## Crystals that contain oxygen and their band gap and formation energy

The following table gives the band gap and formation energy for 15 crystals that contain oxygen. Every entry is the result of a PBEsol calculation performed with Quantum ESPRESSO 7.5.

```
crystal        structure  band gap (eV)  formation energy (eV/atom)
BaSrNiWO6          F-43m          0.835                       -2.36
Ba2Zr2Hf3O12         R-3          4.381                       -3.39
Hf2GeO6             Immm          0.836                       -2.68
ZrCuO3               R-3          0.000                       -2.12
Zr3O              P6_322          0.000                       -1.48
Li3OF              Pm-3m          4.805                       -2.13
Li2AlNiO4           C2/m          0.000                       -2.07
Sr2NbSnO6         P4/mmm          0.000                       -2.58
Al2PbO4             Ama2          3.908                       -2.50
Ba2SrCaZr4O12     I4/mmm          3.222                       -3.34
ZrSnO4              Pmm2          2.070                       -2.59
BaSrIrO4            I4mm          0.000                       -2.01
Li3Co2NiO6          C2/m          0.000                       -1.50
SrRu2PbO6           Amm2          0.000                       -1.45
CsLiTa2O6         P4/mmm          1.985                       -2.56
```

- I find that formation energy and band gap tend to move in opposite directions: where the formation energy is higher, the band gap is usually smaller.
- I note an exception in Li3OF and Hf2GeO6. Although Li3OF has a higher formation energy (-2.13 eV/atom) than Hf2GeO6 (-2.68 eV/atom), its band gap of 4.805 eV is larger than the 0.836 eV found for Hf2GeO6.
- The formation energy hardly distinguishes ZrCuO3 from Li3OF, being -2.12 eV/atom and -2.13 eV/atom respectively. Their band gap does: 0.000 eV for ZrCuO3, 4.805 eV for Li3OF.